In the table that follows, each of 9 films with (11-20) faces is listed with its electron affinity, minimum direct gap and ionisation energy, as calculated in GPAW with HSE06@PBE. The crystal structures used here had been relaxed beforehand with another method, PBE.

| crystal | crystal structure | film | electron affinity (eV) | minimum direct gap (eV) | ionisation energy (eV) |
|---|---|---|---|---|---|
| MgZnO2(11-20) | P-6m2 | 3.5 Å | 3.18 | 4.2 | 6.28 |
| ZnTe(11-20) | wurtzite | 8.7 Å | 3.08 | 2.8 | 5.87 |
| Cs2PdC2(11-20) | P-3m1 | 11.5 Å | 1.06 | 2.4 | 3.12 |
| AlAgO2(11-20) | R-3m | 8.7 Å | 3.67 | 2.7 | 6.34 |
| InBSbP(11-20) | P3m1 | 7.9 Å | 3.66 | 1.6 | 4.98 |
| MgO(11-20) | P6_3/mmc | 7.0 Å | 2.09 | 4.5 | 6.62 |
| Cd2TeS(11-20) | – | 8 Å, Te at the surface | 3.66 | 2.6 | 6.22 |
| ZnCdTe2(11-20) | P3m1 | 6.7 Å | 3.36 | 2.6 | 5.95 |
| ZnCdHgS3(11-20) | P3m1 | 4.1 Å | 3.77 | 2.8 | 6.62 |

Of all the crystals in the table, MgO(11-20) has the largest minimum direct gap, 4.5 eV, and InBSbP(11-20) the smallest, 1.6 eV. If we order the crystals by ionisation energy, the minimum direct gap mostly increases along the list, so a higher ionisation energy tends to come with a larger minimum direct gap. Cd2TeS(11-20) and ZnTe(11-20) go against this tendency. Cd2TeS(11-20) has the higher ionisation energy (6.22 eV against 5.87 eV), yet its minimum direct gap is smaller: 2.6 eV against 2.8 eV.